Calculations with r2SCAN in VASP gave the defect formation energy and maximum gap near the Fermi level of 11 point defects in crystals that contain arsenic. These values are collected in the table.

```
crystal	crystal structure	defect	defect formation energy (eV)	max. gap near the Fermi level (eV)
AlAs	wurtzite	As vacancy, cell of 35 atoms	4.51	1.040
Ga3InAs4	Amm2	Ga vacancy (site 2 of 2), cell of 31 atoms	3.70	0.631
Li3AsO4	Pmn2_1	O vacancy (site 3 of 3), cell of 31 atoms	3.47	4.105
Al2GaBAs4	Pm	Ga vacancy, cell of 31 atoms	3.35	0.542
Al2AsP	P3m1	P-on-Al antisite (site 3 of 6), cell of 48 atoms	3.06	0.287
GaInAsP	Pmm2	As vacancy, cell of 31 atoms	2.89	0.332
ZnSnAsP	Cc	P vacancy, cell of 31 atoms	1.86	0.344
Ga2AsP	R3m	Li interstitial, cell of 29 atoms	0.65	1.481
Ga2In4As3P3	Cm	As-on-P antisite (site 3 of 3), cell of 24 atoms	-0.10	0.463
RbZn4As3	P4/mmm	F interstitial, cell of 33 atoms	-2.59	0.293
Al8Sb4As3P	C2	F interstitial, cell of 33 atoms	-2.88	1.521
```

The O vacancy in Li3AsO4 has the largest maximum gap near the Fermi level in the table, at 4.105 eV. The P-on-Al antisite in Al2AsP has the smallest, at 0.287 eV. The table shows no clear relation between the defect formation energy and the maximum gap near the Fermi level. The defects are neutral. Their energies are for atoms exchanged with the pure elements.